This page collects calculated maximum atomic spin moment and maximum gap near the Fermi level for 13 point defects in crystals that contain magnesium. The calculations used HSE06 in the unnamed code.

| crystal | crystal structure | defect | max. spin moment of an atom (μB) | max. gap near the Fermi level (eV) |
|---|---|---|---|---|
| MgSiN2 | Pna2_1 | 12.5% Se | 0.1 | 2.1 |
| MgPSe3 | – | 7.14% Si, sheet | 0.1 | 2.8 |
| Mg2AsN3 | Cmc2_1 | Se-doped, cell of 48 atoms | 0.3 | 1.9 |
| MgMoO4 | C2/m | P-doped, cell of 48 atoms | 0.4 | 1.7 |
| MgGeN2 | Pna2_1 | Ga-doped, cell of 32 atoms | 0.5 | 3.0 |
| Mg2AlAgS4 | I-42m | Cu-doped, cell of 40 atoms | 0.5 | 2.3 |
| MgO2 | Pa-3 | Te-doped, cell of 48 atoms | 0.7 | 1.9 |
| La2MgHfO6 | P2_1/c | 8.33% N | 0.7 | 2.9 |
| MgWO4 | P2/c | 25% Cu | 0.8 | 3.1 |
| BaMgF4 | Cmc2_1 | Cu-doped, cell of 24 atoms | 0.8 | 4.9 |
| MgVO3 | Cmcm | S-doped, cell of 40 atoms | 0.9 | 3.3 |
| Mg2PN3 | Cmc2_1 | Mn-doped, cell of 48 atoms | 4.2 | 4.4 |
| MgSe | zinc blende | middle pair of Mn dopants, cell of 54 atoms | 4.6 | 3.3 |

Cu-doped BaMgF4 has the largest maximum gap near the Fermi level here (4.9 eV). P-doped MgMoO4 has the smallest (1.7 eV). On the whole, the maximum gap near the Fermi level is larger in crystals whose maximum atomic spin moment is larger. Te-doped MgO2 breaks the pattern when set beside MgPSe3 with 7.14% Si. Its maximum atomic spin moment is larger (0.7 μB against 0.1 μB). Its maximum gap near the Fermi level, however, is smaller (1.9 eV against 2.8 eV).